For 8 crystals that contain lithium, the band gaps were calculated with HLE16, using VASP. The results are gathered in the table below. Before these calculations, the structures had been relaxed with another method, HSE06. The column with the mean atomic mass is not calculated. Its values follow from the formula of each crystal.

\begin{tabular}{lrrr}
\hline
crystal & structure & band gap (eV) & mean atomic mass (u) \\
\hline
Li6PClO5 & F-43m & 7.00 & 14.47 \\
Li6PBrO5 & F-43m & 6.81 & 17.89 \\
Li6PIO5 & F-43m & 6.66 & 21.50 \\
Li2LaAlO4 & C2/m & 2.20 & 30.47 \\
NaLi2Sb & Heusler & 1.40 & 39.66 \\
Li3Sb & Fm-3m & 1.14 & 35.65 \\
Na2LiSb & Heusler & 0.94 & 43.67 \\
Na5LiSb2 & P4/mmm & 0.84 & 45.68 \\
\hline
\end{tabular}

Of all the crystals listed, Li6PClO5 has the largest band gap, at 7.00 eV. The smallest band gap belongs to Na5LiSb2, at 0.84 eV. There is a tendency in the table for the band gap to be smaller where the mean atomic mass is higher. An exception is NaLi2Sb. Its mean atomic mass (39.66 u) is higher than that of Li3Sb (35.65 u), while its band gap (1.40 eV) is larger than that of Li3Sb (1.14 eV). The mean band gap is 6.82 eV for the 3 crystals that contain phosphorus, and 1.30 eV for those that do not. A clear trend appears in Li6PClO5 7.00 eV, Li6PBrO5 6.81 eV, Li6PIO5 6.66 eV, where only one element changes down a group: the band gap decreases from each crystal to the next.

These results do not establish that each crystal can be made. A few of them exist only as entries on paper.